For each of 9 crystals that contain nitrogen, the volume per atom and formation energy were calculated with PBEsol, using VASP 6.6.1, and are entered in the table.

```
crystal,structure,volume per atom (Å³),formation energy (eV/atom)
InSn2N,P6_3/mmc,20.21,0.1891
In4PN3,P3m1,17.63,0.0421
YGa5N6,P-3m1,10.23,-0.3821
Al2GaIn2N5,Cm,12.45,-0.6923
YInB2N4,P2/m,13.12,-0.8794
ScAl2Ga3N6,Cm,11.52,-1.0670
Al6PN5,P3m1,11.74,-1.1905
ScBN2,C2/m,9.04,-1.2317
YAl4N5,R-3m,9.46,-1.3179
```

There is a general tendency here for a larger volume per atom to go with a higher formation energy. The trend fails for YInB2N4 and YGa5N6. Although the volume per atom of YInB2N4 is larger (13.12 Å³, against 10.23 Å³), its formation energy is lower, at -0.8794 eV/atom against -0.3821 eV/atom. Range of volume per atom: from 9.04 Å³ for ScBN2 up to 20.21 Å³ for InSn2N. Split by whether they contain indium: 4 crystals do, with a mean volume per atom of 15.85 Å³, and the rest average 10.40 Å³. These calculations do not show whether all of these crystals can be made. Some exist only on paper.